For this entry we calculated the effective hole mass, mean nearest-neighbour distance and density of 6 crystals that contain carbon, using LDA as implemented in CP2K 2026.2. The mean atomic mass is not a calculated result. It follows directly from the formula.

| crystal | structure | mean atomic mass (u) | hole mass (mₑ) | mean nearest-neighbour distance (Å) | density (g/cm³) |
|---|---|---|---|---|---|
| ZrSiC2 | P3m1 | 36 | 0.5 | 1.96 | 4.639 |
| Si7SnC8 | Pm | 26 | 0.7 | 1.88 | 4.001 |
| SiC | P6_3mc | 20 | 0.7 | 1.87 | 3.304 |
| Si2C3 | I-4m2 | 18 | 0.6 | 1.80 | 3.347 |
| Ca3MgC4N8 | R-3m | 19 | 0.8 | 1.50 | 2.436 |
| Si5GeSn3C9 | P31m | 38 | 0.5 | 1.91 | 5.252 |

The highest density belongs to Si5GeSn3C9, with 5.252 g/cm³, and the lowest density to Ca3MgC4N8, with 2.436 g/cm³. On the whole, the density goes up as the mean nearest-neighbour distance goes up. Expect some exceptions. Take ZrSiC2 (mean nearest-neighbour distance 1.96 Å, density 4.639 g/cm³) and Si5GeSn3C9 (mean nearest-neighbour distance 1.91 Å, density 5.252 g/cm³). The first has the larger mean nearest-neighbour distance, but its density is lower, which goes against the trend.